### A look at band gaps in crystals that contain selenium

None of the values below were measured. The band gaps of these 12 crystals that contain selenium were calculated with B1WC in VASP. Structural relaxation was done beforehand, with r2SCAN. The column for mean atomic mass is the exception here: it is read off the formula, not computed.

```
crystal       structure  band gap (eV)  mean atomic mass (u)
Sn6Te5Se           C2/m            0.2                   119
HfTiSe4            P2_1            0.9                    90
ZnSe        zinc blende            2.2                    72
GaCuSiSe4          Aem2            1.4                    68
CdCu2SnSe4        I-42m            0.5                    84
InCuSeS              Pm            0.8                    72
Mg6Te5Se           C2/m            1.3                    72
InCuSe2           P-4m2            0.6                    84
Zn4SeS3           P-43m            2.9                    55
Zn4Se3S           P-43m            2.4                    66
Mg2ZnCdSe4         P3m1            2.2                    68
HfTi3Se8             P1            0.8                    79
```

As a rule, the band gap falls as the mean atomic mass rises in this table. The tendency has exceptions, among them HfTiSe4 and CdCu2SnSe4. Although the mean atomic mass of HfTiSe4 is higher, at 90 u against 84 u, its band gap is larger: 0.9 eV against 0.5 eV.